Crystals that contain yttrium compared by formation energy, degree of spin polarisation near the Fermi level and maximum atomic spin moment

Using VASP with PBEsol, formation energy, degree of spin polarisation near the Fermi level and maximum atomic spin moment were calculated for 11 crystals that contain yttrium. The table gives the results.

| crystal | formation energy (eV/atom) | degree of spin polarisation (%) | max. spin moment of an atom (μB) |
|---|---|---|---|
| YVO3 (Imma) | −3.001 | 98.9 | 1.767 |
| LaYV2O6 (P-3m1) | −2.842 | 63.6 | 1.604 |
| YFeO3 (cubic perovskite) | −2.329 | 68.6 | 2.219 |
| KYIrO4 (I4mm) | −1.850 | 29.7 | 0.246 |
| GdYN2 (P4/mmm) | −1.819 | 62.2 | 6.786 |
| YCrGe3 (P6_3/mmc) | −0.412 | 49.3 | 1.445 |
| ErYZnCd (F-43m) | −0.374 | 57.6 | 2.443 |
| YMnGa (P4/nmm) | −0.321 | 44.0 | 2.477 |
| Y2Mn2AlSb (Amm2) | −0.290 | 28.5 | 2.848 |
| LuYFe4 (F-43m) | −0.126 | 10.4 | 1.658 |
| YRu3Sn2 (P6/mmm) | −0.111 | 5.9 | 0.195 |

The degree of spin polarisation near the Fermi level ranges from 5.9 % for YRu3Sn2 to 98.9 % for YVO3. Sorting by degree of spin polarisation near the Fermi level puts the crystals roughly, but not strictly, in order of falling formation energy.

Compare ErYZnCd with KYIrO4. The degree of spin polarisation near the Fermi level of ErYZnCd is 57.6 %, that of KYIrO4 29.7 %, and yet the formation energy of ErYZnCd (−0.374 eV/atom) is higher than that of KYIrO4 (−1.850 eV/atom). Splitting the table, the 4 crystals that contain oxygen give a mean degree of spin polarisation near the Fermi level of 65.2 %, and the remaining ones 36.8 %.

These calculations say nothing about whether every crystal here can be made. Several may exist only on paper.